Calculated with RPBE+D4 in the unnamed plane-wave code, the volume per atom, band gap and maximum zone-centre phonon frequency without LO shift of 6 crystals of two elements are summarized in the following table. Mean atomic masses were taken from the formulas and are not results of the calculations.

| crystal | structure | volume per atom (Å³) | band gap (eV) | max. phonon at Γ, no LO shift (cm⁻¹) | mean atomic mass (u) |
|---|---|---|---|---|---|
| AlSb | zinc blende | 28.653 | 1.27 | 323.9 | 74.37 |
| AlAs | zinc blende | 22.346 | 1.49 | 368.0 | 50.95 |
| AlP | zinc blende | 19.924 | 1.62 | 453.1 | 28.98 |
| GaN | zinc blende | 11.242 | 1.87 | 552.6 | 41.87 |
| AlN | zinc blende | 10.286 | 3.37 | 670.5 | 20.49 |
| AlN | wurtzite | 10.272 | 4.37 | 734.6 | 20.49 |

Without exception, the ranking by maximum zone-centre phonon frequency without LO shift is the inverse of the ranking by volume per atom.